**Crystals that contain gallium, with calculated density, longitudinal speed of sound and transverse speed of sound**

The table listed the density, longitudinal speed of sound and transverse speed of sound of 8 crystals that contain gallium, calculated with MACE-MPA-0 in MACE 0.3.16.

```
crystal                    density (g/cm³)  longitudinal speed of sound (km/s)  transverse speed of sound (km/s)
GaIn2Sb3 (Cm)                        5.426                                3.59                             1.917
Cr6AlGa (Pm-3)                       6.911                                6.94                             4.053
GaBiTe3 (C2/m)                       6.889                                2.57                             1.193
La2AlGaO6 (C2/m)                     6.707                                6.22                             3.007
ScAlGaBN4 (Aem2)                     4.241                                8.36                             4.450
GaPO4 (I-4)                          2.846                                4.25                             2.699
Ga2CoIr (P4/mmm)                    12.179                                4.75                             2.099
AlGaO3 (cubic perovskite)            4.699                                7.26                             3.921
```

The highest transverse speed of sound was calculated for ScAlGaBN4, at 4.450 km/s, and the lowest transverse speed of sound for GaBiTe3, at 1.193 km/s. The crystals with the higher transverse speed of sound generally also had the higher longitudinal speed of sound. An exception was Cr6AlGa: its transverse speed of sound of 4.053 km/s was higher than the 3.921 km/s of AlGaO3, yet its longitudinal speed of sound, 6.94 km/s, was lower than that of AlGaO3, 7.26 km/s. Divided into the 4 crystals that contain aluminium and the remaining ones, the table gave mean values of transverse speed of sound of 3.858 km/s and 1.977 km/s.